**Crystals that contain indium: volume per atom, formation energy and density**

For this table I ran MACE with MACE-MPA-0 on 9 crystals that contain indium and took their volume per atom, formation energy and density from the output. Unlike the other columns, the mean atomic mass needs no calculation. The formula determines it.

```
crystal	structure	volume per atom (Å³)	formation energy (eV/atom)	density (g/cm³)	mean atomic mass (u)
ScAl4Ga2InO12	P1	11.02	-2.72	4.515	30
InAg9SnSb	P4mm	19.56	-0.01	9.381	111
In4CuPd	I422	20.49	-0.21	8.499	105
Al2GaInAs3N	Amm2	21.25	-0.25	4.662	60
In3Ni	P4/mmm	21.47	0.00	7.796	101
Al2Ga3InP6	C2	21.78	-0.45	3.581	47
Al3InP4	P-4m2	22.06	-0.52	3.008	40
AlGaIn3As2P3	Pm	25.37	-0.30	4.476	68
Ga2In4Sb3P3	Cm	28.81	-0.18	5.076	88
```

Of all the crystals here, InAg9SnSb has the highest density, 9.381 g/cm³, and Al3InP4 the lowest density, 3.008 g/cm³. I see a general trend: a higher density usually comes with a higher mean atomic mass. Compare ScAl4Ga2InO12 with Al2Ga3InP6. The density of ScAl4Ga2InO12 is 4.515 g/cm³, that of Al2Ga3InP6 3.581 g/cm³, but the mean atomic mass of ScAl4Ga2InO12, 30 u, is lower than that of Al2Ga3InP6, 47 u. Al2Ga3InP6 is less dense than ScAl4Ga2InO12 even though its atoms are heavier, because they take up more room: 21.78 Å³ per atom against 11.02 Å³. I averaged the density separately: 4.048 g/cm³ for the 5 crystals that contain aluminium, and 7.688 g/cm³ for the rest.